**Crystals that contain oxygen compared by formation energy and minimum optical phonon frequency**

I calculated the formation energy and minimum optical phonon frequency for 10 crystals that contain oxygen with PBEsol, using SIESTA, and put the results in the table below.

| crystal | formation energy (eV/atom) | min. optical phonon at Γ (cm⁻¹) |
|---|---|---|
| Sc3BiO6 (R3) | -3.0933 | 126.2 |
| BaSnO3 (cubic perovskite) | -2.4241 | 121.3 |
| ZnCdO2 (P3m1) | -1.2696 | 73.4 |
| Sr2CaO3 (P-3m1) | -3.0505 | 102.7 |
| Al2O3 (R-3c) | -3.1111 | 294.0 |
| LaCoSeO2 (Pmm2) | -1.8713 | 113.7 |
| NaSb3O9 (P6/mmm) | -1.0264 | -45.4 |
| MgTaO3 (cubic perovskite) | -2.4111 | -163.8 |
| SnPbSO2 (P4/mmm) | -0.9101 | -165.8 |
| SrCuSO (Pmmm) | -1.2937 | -96.3 |

SnPbSO2 has the highest formation energy in the table (-0.9101 eV/atom), and Al2O3 has the lowest formation energy (-3.1111 eV/atom). Going up in minimum optical phonon frequency, the formation energy mostly goes down: a higher minimum optical phonon frequency tends to come with a lower formation energy. ZnCdO2 doesn't fit that tendency. Its minimum optical phonon frequency is higher than that of MgTaO3 (73.4 cm⁻¹ against -163.8 cm⁻¹), yet its formation energy is higher (-1.2696 eV/atom against -2.4111 eV/atom).

The phonon frequencies are listed as usual, with imaginary ones given as negative numbers. A negative value therefore means the structure isn't stable in this form.